# Crystals that contain oxygen compared by Poisson's ratio, bulk modulus and elastic constant C11

Listed here are 12 crystals that contain oxygen with their Poisson's ratio, bulk modulus and elastic constant C11, all calculated at the SevenNet-0 level using SevenNet.

| crystal | structure | Poisson's ratio | bulk modulus (GPa) | C11 (GPa) |
|---|---|---|---|---|
| AlInO3 | R3 | 0.280 | 145 | 304.9 |
| Ba2TiPbO6 | Fm-3m | 0.245 | 113 | 201.1 |
| CuScO2 | R-3m | 0.352 | 131 | 181.1 |
| Ba3V2CdO9 | P-3m1 | 0.324 | 114 | 189.0 |
| LiI3O8 | P-4 | 0.298 | 19 | 29.2 |
| In2FeO4 | spinel | 0.357 | 127 | 162.7 |
| BaTaSbO6 | P312 | 0.311 | 81 | 179.2 |
| SiO2 | P3_221 | 0.058 | 35 | 82.4 |
| Ta2CO | P-6m2 | 0.395 | 234 | 288.8 |
| Ba2Nb3PbO9 | P4/mmm | 0.325 | 164 | 291.7 |
| Na2NbSbO6 | Fm-3m | 0.260 | 168 | 363.9 |
| LaLuGa2O6 | P4/mmm | 0.384 | 184 | 284.1 |

The highest bulk modulus belongs to Ta2CO (234 GPa), the lowest bulk modulus to LiI3O8 (19 GPa). Crystals with a higher bulk modulus tend to have a higher elastic constant C11 as well. One exception is LaLuGa2O6, whose bulk modulus of 184 GPa is higher than the 145 GPa of AlInO3, whilst its elastic constant C11, 284.1 GPa, is lower than 304.9 GPa. Likewise, CuScO2 has a higher bulk modulus than Ba2TiPbO6 (131 GPa and 113 GPa respectively), although the elastic constant C11 of CuScO2, 181.1 GPa, is lower than that of Ba2TiPbO6, 201.1 GPa.